We consider 11 crystals of two elements. Their maximum zone-centre phonon frequency without LO shift and minimum optical phonon frequency, given in the table, are results of BEEF-vdW calculations carried out in VASP. It should be kept in mind that the mean atomic mass follows from the formula alone and is not a computed result.

| crystal | structure | max. phonon at Γ, no LO shift (cm⁻¹) | mean atomic mass (u) | min. optical phonon at Γ (cm⁻¹) |
|---|---|---|---|---|
| VSe | WC type | 292 | 64.96 | 284.0 |
| TiSe | WC type | 276 | 63.42 | 251.4 |
| ZrSe | WC type | 228 | 85.10 | 222.4 |
| HfSe | WC type | 208 | 128.73 | 204.8 |
| SiC | P3m1 | 914 | 20.05 | 166.8 |
| In2Rh | antifluorite | 147 | 110.85 | 131.2 |
| TiCu3 | Cu3Au type | 221 | 59.63 | 125.0 |
| LaSi2 | I4_1/amd | 415 | 65.03 | 116.3 |
| Ti3Co4 | I4/mmm | 280 | 54.19 | 102.1 |
| VTe2 | P6_3/mmc | 285 | 102.05 | 14.1 |
| ZnTe | P6_422 | 170 | 96.49 | -29.8 |

Among these crystals, VSe has the highest minimum optical phonon frequency and ZnTe the lowest. In this table, the maximum zone-centre phonon frequency without LO shift and the minimum optical phonon frequency show no clear relation to each other. For TiSe and Ti3Co4, the maximum zone-centre phonon frequencies without LO shift are nearly equal (276 cm⁻¹, 280 cm⁻¹), whereas the minimum optical phonon frequencies, 251.4 cm⁻¹ and 102.1 cm⁻¹, differ markedly. Observe that some frequencies in the table carry a negative sign. By convention these represent imaginary frequencies, and they show that the structure is not stable in this form.